Calculated distance to the site's neighbours and change in volume per atom for 10 point defects in crystals that contain sulfur (PBE, the unnamed code).

| crystal | crystal structure | defect | mean distance to neighbours (Å) | change in volume (%) |
|---|---|---|---|---|
| Sn3Te2S | P-3m1 | Na-doped, cell of 24 atoms | 3.176 | -1.00 |
| CdPbTeS | R3m | 14.3% As | 2.953 | 0.28 |
| Cd5Se2S3 | Cm | 16.7% Bi | 2.861 | 1.80 |
| Ca2CdHgS4 | P3m1 | 25% P | 2.733 | 1.10 |
| Mg2ZnSe2S | I-4m2 | 20% As | 2.698 | 1.83 |
| SnS2 | Fd-3m | Sb-doped, cell of 24 atoms | 2.666 | 0.40 |
| Cd3Hg2SeS4 | R3m | 25% In | 2.618 | 1.46 |
| GaCuS2 | Pmn2_1 | 12.5% Ge | 2.583 | 1.60 |
| Ta3S2 | Aem2 | W-doped, cell of 40 atoms | 2.433 | -0.57 |
| AlAgSeS | R3m | 14.3% Zn, +3% biaxial strain in the (0001) plane | 2.247 | 0.17 |

In this table the change in volume per atom and the distance to the site's neighbours show no clear relation.